For 18 crystals of three elements, the volume per atom, formation energy and density were calculated with HSE06 using the unnamed code, and the results are collected in the table below.

```
crystal,structure,volume per atom (Å³),formation energy (eV/atom),density (g/cm³)
Ca4As2O,I4/mmm,22.714,-1.825,3.41
W4Si7Ge,Imm2,13.557,-0.308,10.25
TaInO4,P2/c,12.064,-2.448,8.25
LuVO4,I4_1/a,11.375,-3.068,7.05
PdIrGe2,P2_1/c,15.630,-0.560,11.79
V6SiSn,Pm-3,13.732,-0.318,6.84
SrNiO2,Cmcm,13.947,-2.051,5.31
WMoS6,P4/n,26.736,-0.373,3.67
Zr2AlN,R-3m,16.248,-1.142,5.71
MgTa2O6,C2/m,12.389,-2.895,7.18
GeSeS,P4/mbm,20.720,0.066,4.91
Sr3Al2O6,I4/mmm,12.848,-2.979,4.85
MgZn7Si4,P-43m,17.634,0.092,4.66
Ti2AlN,P6_3/mmc,12.900,-1.272,4.40
Mg5CdSe6,Cm,26.786,-1.304,3.66
ScSbS2,C2/c,23.665,-1.290,4.05
Mg2Sc6O,Fm-3m,20.963,-0.667,2.94
Mg3ZnSi2,Pn-3m,20.236,-0.093,2.66
```

In terms of density, the extremes are PdIrGe2 (11.79 g/cm³) and Mg3ZnSi2 (2.66 g/cm³). As a rule, though not in every case, the volume per atom is smaller where the density is higher. For PdIrGe2 and Sr3Al2O6 the pattern is reversed: PdIrGe2 has the higher density (11.79 g/cm³ vs 4.85 g/cm³) but the larger volume per atom (15.630 Å³ vs 12.848 Å³). The larger volume per atom of PdIrGe2 is outweighed by its heavier atoms: the mean atomic mass is 110.97 u for PdIrGe2 and 37.53 u for Sr3Al2O6. This is why PdIrGe2 is denser than Sr3Al2O6. For GeSeS, the density is 4.91 g/cm³ and the volume per atom 20.720 Å³. For Sr3Al2O6, the figures are 4.85 g/cm³ and 12.848 Å³, so a similar density comes with a clearly different volume per atom. The mean density is 8.98 g/cm³ among the 3 crystals that contain germanium and 4.98 g/cm³ among the rest.